The table summarizes MACE-MPA-0 results from MACE for the minimum optical phonon frequency, Debye temperature and Young's modulus of 12 crystals that contain magnesium.

| crystal | structure | min. optical phonon at Γ (cm⁻¹) | elastic Debye temperature (K) | Young's modulus (GPa) |
|---|---|---|---|---|
| MgSiAs2 | Pna2_1 | 61 | 301.03 | 63.0 |
| MgZnHg2Te4 | Pmm2 | 24 | 159.99 | 38.8 |
| Sr2MgPd2 | C2/c | 60 | 216.66 | 50.4 |
| MgHfTa2O8 | P2 | 90 | 433.52 | 185.9 |
| MgZn6O7 | C2/m | 102 | 517.17 | 184.7 |
| CaMgTi2P4 | P4/mmm | -131 | 481.93 | 120.0 |
| Mg6CdTe5Se2 | R3m | 18 | 195.93 | 36.1 |
| MgAl4PbO8 | F-43m | 139 | 468.52 | 132.5 |
| Mg4Zn3O7 | R-3m | 67 | 626.24 | 205.1 |
| Mg3ZnGe2O8 | R-3m | 128 | 647.12 | 215.5 |
| MgZnIn4O8 | F-43m | 75 | 425.03 | 145.3 |
| Mg4Zn3O7 | R3m | 67 | 633.51 | 209.5 |

- Broadly, crystals with a higher Young's modulus also tend to have a higher Debye temperature.
- Still, there are departures from the trend, such as MgHfTa2O8 and CaMgTi2P4. Here MgHfTa2O8 has the higher Young's modulus, at 185.9 GPa against 120.0 GPa, while its Debye temperature is lower, at 433.52 K against 481.93 K.
- Among these crystals, Mg3ZnGe2O8 has the highest Young's modulus at 215.5 GPa, while Mg6CdTe5Se2 has the lowest at 36.1 GPa.

Readers scanning the phonon table should treat any negative frequency as an imaginary one. Its presence shows that the structure cannot stay stable in this form.